# Computed mean nearest-neighbour distance, surface energy and density of states near the Fermi level for films with (110) faces

For 15 films with (110) faces we calculated the mean nearest-neighbour distance, surface energy and density of states near the Fermi level with PBE, using Quantum ESPRESSO 7.5. The results are collected in the table below.

```
crystal        crystal structure    film  mean nearest-neighbour distance (Å)  surface energy (J/m²)  DOS within 0.2 eV of the Fermi level (states/eV per atom)
CoSi2(110)              fluorite   5.7 Å                                 2.30                  1.668                                                      0.484
TeSe(110)                 P4/mmm  11.6 Å                                 2.90                  0.102                                                      0.557
TiN(110)               rock salt   4.5 Å                                 2.06                  2.803                                                      0.568
WSiGe(110)                  I4mm   9.3 Å                                 2.56                  1.923                                                      0.618
MnNi2Ge(110)             Heusler   8.2 Å                                 2.47                  1.301                                                      0.663
TiAl4(110)                  C2/m   9.0 Å                                 2.69                  1.285                                                      0.668
Mn2RuSi(110)               F-43m   4.1 Å                                 2.49                  2.265                                                      0.699
BeFeNi2(110)              P4/mmm   5.4 Å                                 2.29                  2.365                                                      0.715
TiTaRu2(110)              P4/mmm   4.4 Å                                 2.56                  2.198                                                      0.799
ReWB(110)                   Fmmm   6.1 Å                                 2.28                  3.206                                                      0.843
Mn3Zn2Al(110)             P4/mmm   3.9 Å                                 2.62                  1.613                                                      0.878
TiAl(110)                 P4/mmm  10.0 Å                                 2.79                  1.631                                                      0.907
Fe(110)                      bcc   8.0 Å                                 2.45                  2.433                                                      1.076
AuPd(110)                 P4/nmm   4.0 Å                                 2.78                  1.299                                                      1.263
Pd(110)                      fcc   5.6 Å                                 2.73                  1.697                                                      2.502
```

Of the crystals listed, TeSe(110) has the largest mean nearest-neighbour distance (2.90 Å) and TiN(110) has the smallest mean nearest-neighbour distance (2.06 Å). In most rows, a higher surface energy is paired with a smaller mean nearest-neighbour distance. Treat this as a tendency, not a rule. When Pd(110) and MnNi2Ge(110) are compared, the tendency is reversed: Pd(110) has the higher surface energy, 1.697 J/m² against 1.301 J/m², yet its mean nearest-neighbour distance is larger, 2.73 Å against 2.47 Å.